Calculated minimum optical phonon frequency and mean nearest-neighbour distance for crystals of space group Pnnm

The values of minimum optical phonon frequency and mean nearest-neighbour distance shown here for 9 crystals of space group Pnnm were obtained from calculations with PBEsol, run in GPAW.

| crystal | min. optical phonon at Γ (cm⁻¹) | mean nearest-neighbour distance (Å) |
|---|---|---|
| SrCl2 | 28.29 | 2.873 |
| CaCl2 | 45.73 | 2.719 |
| RuSb2 | 88.76 | 2.612 |
| CaBr2 | 37.43 | 2.871 |
| GeC | 128.85 | 1.771 |
| OsAs2 | 130.27 | 2.439 |
| FeS2 | 208.94 | 2.200 |
| InSe | 36.16 | 2.641 |
| MgCl2 | 59.78 | 2.478 |

In most pairs of crystals, the one with the larger mean nearest-neighbour distance has the lower minimum optical phonon frequency. A departure from this pattern is seen for CaCl2 and InSe. Their mean nearest-neighbour distances are 2.719 Å and 2.641 Å, so CaCl2 has the larger mean nearest-neighbour distance, but the minimum optical phonon frequencies are 45.73 cm⁻¹ and 36.16 cm⁻¹, so the minimum optical phonon frequency of CaCl2 is higher. Of all the entries, SrCl2 reaches the largest mean nearest-neighbour distance and GeC the smallest, with 2.873 Å and 1.771 Å respectively.